The table below gives the volume per atom, longitudinal speed of sound and Grüneisen parameter of 9 crystals of three elements, all calculated with PET-OMAD-S in UPET 0.3.1.

```json
[
  {"crystal": "Y2BiAs (P4/mmm)", "volume per atom (Å³)": 27.1, "longitudinal speed of sound (km/s)": 4.058, "Grüneisen parameter at 300 K": 1.9},
  {"crystal": "BaLiP (P6_3/mmc)", "volume per atom (Å³)": 24.8, "longitudinal speed of sound (km/s)": 4.412, "Grüneisen parameter at 300 K": 1.5},
  {"crystal": "Zn2CdSe3 (I-4m2)", "volume per atom (Å³)": 24.2, "longitudinal speed of sound (km/s)": 3.994, "Grüneisen parameter at 300 K": 0.8},
  {"crystal": "HfSnSe (P4/nmm)", "volume per atom (Å³)": 21.1, "longitudinal speed of sound (km/s)": 4.175, "Grüneisen parameter at 300 K": 1.8},
  {"crystal": "Mg5Se4S (Immm)", "volume per atom (Å³)": 19.6, "longitudinal speed of sound (km/s)": 5.557, "Grüneisen parameter at 300 K": 1.8},
  {"crystal": "Ga2BP3 (P3m1)", "volume per atom (Å³)": 17.1, "longitudinal speed of sound (km/s)": 6.647, "Grüneisen parameter at 300 K": 0.6},
  {"crystal": "HfWSi (Pnma)", "volume per atom (Å³)": 16.2, "longitudinal speed of sound (km/s)": 5.130, "Grüneisen parameter at 300 K": 1.7},
  {"crystal": "B3SbAs2 (I-4m2)", "volume per atom (Å³)": 15.0, "longitudinal speed of sound (km/s)": 6.509, "Grüneisen parameter at 300 K": 0.7},
  {"crystal": "GaAl3N4 (P-4m2)", "volume per atom (Å³)": 10.7, "longitudinal speed of sound (km/s)": 9.199, "Grüneisen parameter at 300 K": 0.8}
]
```

The volume per atom and the longitudinal speed of sound broadly move in opposite directions: where the former is larger, the latter is usually lower. The tendency does not hold for Y2BiAs and Zn2CdSe3. With a volume per atom of 27.1 Å³, Y2BiAs exceeds Zn2CdSe3 (24.2 Å³), while its longitudinal speed of sound of 4.058 km/s is higher than the 3.994 km/s of Zn2CdSe3.